### Change in volume per atom and density of states near the Fermi level of bismuth-doped crystals that contain tellurium

The table holds calculated change in volume per atom and density of states near the Fermi level for 10 bismuth-doped crystals that contain tellurium. The method was PBEsol, and the program was VASP.

| crystal | crystal structure | defect | change in volume (%) | DOS within 0.4 eV of the Fermi level (states/eV per atom) |
|---|---|---|---|---|
| In2TeC | R3m | Bi-doped, cell of 28 atoms | −0.086 | 0.133 |
| HfSnTe2S2 | Imma | Bi-doped, cell of 24 atoms | 11.896 | 0.228 |
| PtTeS | P3m1 | Bi-doped, cell of 27 atoms | 0.817 | 0.262 |
| ZnAu2SnTe4 | I-42m | Bi-doped, cell of 32 atoms | 0.878 | 0.288 |
| Cd4TeSe3 | P4/mmm | Bi-doped, cell of 32 atoms | 0.488 | 0.306 |
| ScTaGe2Te2 | P4mm | Bi-doped, cell of 24 atoms | 2.938 | 0.334 |
| Mg3Cu2As2Te | P4/mmm | Bi-doped, cell of 32 atoms | 0.554 | 0.343 |
| AlAgTe2 | R-3m | Bi-doped, cell of 28 atoms | 0.414 | 0.376 |
| SnSb2Te2Se2 | R-3m | Bi-doped, cell of 28 atoms | 0.716 | 0.441 |
| PtTe | R-3m | Bi-doped, cell of 28 atoms | 1.859 | 0.477 |

The change in volume per atom ranges from −0.086 % for Bi-doped In2TeC to 11.896 % for Bi-doped HfSnTe2S2. Is the density of states near the Fermi level related to the change in volume per atom here? The table shows no clear link. 3 crystals in the table contain tin. Their mean change in volume per atom is 4.497 %. The other crystals have a mean change in volume per atom of 0.998 %.